All values in the table come from PBEsol calculations in Quantum ESPRESSO, and they cover the lattice parameter a and Fermi velocity of 11 crystals of space group R-3m that contain iridium.

| crystal | a (Å) | mean Fermi velocity (×10⁵ m/s) |
|---|---|---|
| NiIr | 2.640 | 3.51 |
| Al3Ir | 2.879 | 6.33 |
| RhIr | 2.690 | 6.15 |
| PtIr | 2.748 | 4.91 |
| Co3Ir | 2.576 | 2.97 |
| IrRu3 | 2.673 | 6.31 |
| CsIrS2 | 3.703 | 2.83 |
| PdIr | 2.725 | 4.07 |
| Co2RhIr | 2.620 | 3.57 |
| GaIr | 2.836 | 6.41 |
| RbIrS2 | 3.684 | 2.53 |

In terms of Fermi velocity, the range runs from 2.53 ×10⁵ m/s for RbIrS2 up to 6.41 ×10⁵ m/s for GaIr. I can't see any clear relation between the lattice parameter a and the Fermi velocity in this table. In the series NiIr 3.51 ×10⁵ m/s, PdIr 4.07 ×10⁵ m/s, PtIr 4.91 ×10⁵ m/s, only one element changes, moving down its group, and the Fermi velocity goes up every time. NiIr and IrRu3 have nearly the same lattice parameter a (2.640 Å and 2.673 Å), but clearly different values of the Fermi velocity: 3.51 ×10⁵ m/s against 6.31 ×10⁵ m/s.